I computed the band gap, volume per atom and density for 6 crystals of space group P3m1 with PBE+D3(BJ)-ATM+SOC, using the unnamed code, and collect the results in the following table. The mean atomic mass is not a result of my calculations. It follows directly from the formula.

| crystal | band gap (eV) | volume per atom (Å³) | density (g/cm³) | mean atomic mass (u) |
|---|---|---|---|---|
| Al2GaP3 | 1.528 | 20.30 | 2.95 | 36.1 |
| Al2GaAs3 | 1.037 | 22.84 | 4.22 | 58.1 |
| Al2GaSb3 | 0.351 | 29.06 | 4.66 | 81.5 |
| ZrHfMoN3 | 0.000 | 11.25 | 10.03 | 67.9 |
| ZrHfTaN3 | 0.000 | 11.32 | 12.04 | 82.1 |
| ZrHfNbN3 | 0.000 | 11.34 | 9.88 | 67.4 |

In the series Al2GaP3 1.528 eV, Al2GaAs3 1.037 eV, Al2GaSb3 0.351 eV, one element moves down its group and the band gap decreases every time. In most cases, the crystal with the larger band gap has the lower density. The mean band gap is 0.000 eV among the 3 crystals that contain zirconium and 0.972 eV among the others. PBE+D3(BJ)-ATM+SOC usually underestimates band gaps compared with measurement.